PBEsol+DMFT calculations in w2dynamics gave the quasiparticle mass enhancement, maximum lasting d-shell moment and maximum instantaneous d-shell moment listed here for 9 crystals that contain nickel. All structures had been relaxed with PBEsol first. The calculations assume a paramagnet at 600 K. Mean atomic mass comes from the formula, not from the calculations.

```
crystal    structure  mass enhancement  max. lasting moment of a d shell (μB)  mean atomic mass (u)  max. instantaneous moment of a d shell (μB)
BaNiSe3     P6_3/mmc             1.135                                  0.138                 86.59                                        0.979
GaNi       CsCl type             1.194                                  0.039                 64.21                                        0.955
FeNiAs         P-62m             3.120                                  1.359                 63.15                                        2.115
CaCoNiSi2      I-4m2             1.315                                  0.268                 42.77                                        1.373
Al3Fe4Ni        Cmmm             1.802                                  0.651                 45.38                                        1.825
In4Ni         I4_1/a             1.079                                  0.046                103.59                                        0.956
Co6NiPd         Pmm2             2.278                                  0.891                 64.84                                        1.650
CoNi2Pt12       I4/m             1.720                                  1.554                167.82                                        1.883
BaNiS3      P6_3/mmc             1.051                                  0.047                 58.44                                        1.029
```

Crystals with a larger maximum lasting d-shell moment mostly have a larger quasiparticle mass enhancement as well. Compare CoNi2Pt12 and Co6NiPd: the maximum lasting d-shell moment is 1.554 μB against 0.891 μB, so larger for CoNi2Pt12, but the quasiparticle mass enhancement of CoNi2Pt12, 1.720, is smaller than the 2.278 of Co6NiPd. Of all entries, FeNiAs has the largest quasiparticle mass enhancement, at 3.120, while BaNiS3 has the smallest, at 1.051.